Calculated longitudinal speed of sound, Fermi velocity and elastic constant C11 for 15 crystals of two elements. Method LDA, program VASP.

| crystal | longitudinal speed of sound (km/s) | mean Fermi velocity (×10⁵ m/s) | C11 (GPa) |
|---|---|---|---|
| MnFe2 (CdI2 type) | 7.8 | 3.1 | 622.1 |
| VMn (CsCl type) | 7.6 | 5.3 | 564.2 |
| Al3Rh (Cu3Au type) | 6.4 | 6.3 | 226.3 |
| VMo (CsCl type) | 6.4 | 7.3 | 440.3 |
| HfC (rock salt) | 6.3 | 5.9 | 580.6 |
| WP (WC type) | 6.1 | 6.9 | 404.2 |
| YH2 (fluorite) | 6.0 | 6.3 | 137.7 |
| RhW (WC type) | 5.5 | 5.1 | 466.2 |
| Li3Ga (Fm-3m) | 4.8 | 8.3 | 42.8 |
| LaH2 (fluorite) | 4.5 | 5.1 | 93.9 |
| HfZn3 (Cu3Au type) | 4.4 | 4.9 | 161.4 |
| Pt3Pb (Cu3Au type) | 3.9 | 3.0 | 275.3 |
| YSn3 (Cu3Au type) | 3.6 | 7.2 | 86.8 |
| Cd2Ge (antifluorite) | 3.2 | 9.7 | 74.8 |
| CaTl (CsCl type) | 3.1 | 9.3 | 60.3 |

MnFe2 has the highest elastic constant C11 in the table, 622.1 GPa. Li3Ga has the lowest, 42.8 GPa. Where the elastic constant C11 is higher, the longitudinal speed of sound is mostly higher too. Counterexample: elastic constant C11 of RhW is higher than that of Al3Rh (466.2 GPa, 226.3 GPa), yet the longitudinal speed of sound of RhW is lower (5.5 km/s, 6.4 km/s).